**Table of maximum gap near the Fermi level and substitution energy for point defects in crystals that contain nitrogen**

The table lists maximum gap near the Fermi level and substitution energy for 8 point defects in crystals that contain nitrogen, calculated with r2SCAN in the unnamed plane-wave code.

```
crystal     crystal structure                      defect  max. gap near the Fermi level (eV)  substitution energy (eV)
Al2Ga3InN6              P-4m2  Sc-doped, cell of 48 atoms                                2.14                      -3.6
Li5NCl2                  R-3m   O-doped, cell of 32 atoms                                2.67                      -1.8
Ge3N4                   I-43d   O-doped, cell of 28 atoms                                1.81                      -0.2
Sc2GaIn2N5                 Cm   S-doped, cell of 30 atoms                                1.87                       1.6
Zn3N2                    Ia-3  Cu-doped, cell of 40 atoms                                0.30                       1.7
SiGe4SnN8                 I-4  In-doped, cell of 28 atoms                                1.27                       1.8
Al2GaInN4                  Cm  Ge-doped, cell of 32 atoms                                1.71                       4.3
YScInN3                  I4mm  Si-doped, cell of 30 atoms                                0.27                       4.3
```

With 2.67 eV, O-doped Li5NCl2 tops the table in maximum gap near the Fermi level. At the bottom is Si-doped YScInN3, with 0.27 eV. A larger maximum gap near the Fermi level mostly goes with a lower substitution energy. An exception: Ge-doped Al2GaInN4 has the larger maximum gap near the Fermi level (1.71 eV against 0.30 eV for Cu-doped Zn3N2) but a higher substitution energy (4.3 eV against 1.7 eV). All defects are neutral. Their energies refer to atoms exchanged with the pure elements.